Net spin moment per atom and density of states near the Fermi level of single layers

All values in the following table come from LDA calculations in GPAW and give the net spin moment per atom and density of states near the Fermi level of 8 single layers. The crystal structures used here had been relaxed beforehand with PBE.

\begin{tabular}{lrr}
\hline
crystal & net moment per atom (μB) & DOS within 0.2 eV of the Fermi level (states/eV per atom) \\
\hline
VW2SeS5 & 0.000 & 0.43 \\
Ti2ReSn2Se10 & 0.000 & 0.56 \\
ReW2SeS5 & 0.042 & 0.53 \\
Ti2VSe2S4 & 0.050 & 0.58 \\
ZrTiVS6 & 0.112 & 0.55 \\
Zr2VSe2S4 & 0.116 & 0.51 \\
Hf2VSe2S4 & 0.119 & 0.51 \\
HfVS4 & 0.163 & 0.55 \\
\hline
\end{tabular}

The density of states near the Fermi level does not follow the net spin moment per atom in any recognisable pattern across this set. Averaged over the 3 crystals that contain titanium, the density of states near the Fermi level is 0.56 states/eV per atom, compared with 0.51 states/eV per atom for the rest. Looking at the density of states near the Fermi level, the values span from 0.43 states/eV per atom for VW2SeS5 to 0.58 states/eV per atom for Ti2VSe2S4.